# Data for crystals that contain copper: calculated Fermi velocity and density of states near the Fermi level

This table collects calculated Fermi velocity and density of states near the Fermi level for 10 crystals that contain copper. The method throughout is SCAN, and the program is VASP 6.6.1. Before these calculations, the structures had been relaxed with another method, PBEsol.

```
crystal            mean Fermi velocity (×10⁵ m/s)  DOS within 0.2 eV of the Fermi level (states/eV per atom)
CuAuO2 (R-3m)                                 3.6                                                      0.433
CuBiO2 (P4mm)                                 5.4                                                      0.181
CuW (P4/nmm)                                  4.4                                                      0.455
AlNiCu (I4mm)                                 6.8                                                      0.429
GaCoCu2 (Heusler)                             2.8                                                      0.954
CoCuRu (P3m1)                                 3.8                                                      0.786
GaCu2Au (Heusler)                            12.4                                                      0.258
LaCu2Si (R-3m)                                5.0                                                      0.547
Cu2AsCl (P3m1)                                5.1                                                      0.356
AlCoCu2 (P4mm)                                4.8                                                      0.460
```

As a rule, crystals with a higher density of states near the Fermi level have a lower Fermi velocity, though the tendency is not strict. One exception is LaCu2Si. Its density of states near the Fermi level is higher than that of CuAuO2 (0.547 states/eV per atom against 0.433 states/eV per atom), yet its Fermi velocity is higher (5.0 ×10⁵ m/s against 3.6 ×10⁵ m/s). For the 3 crystals that contain cobalt, the mean density of states near the Fermi level comes to 0.733 states/eV per atom. The remaining crystals give a mean of 0.380 states/eV per atom.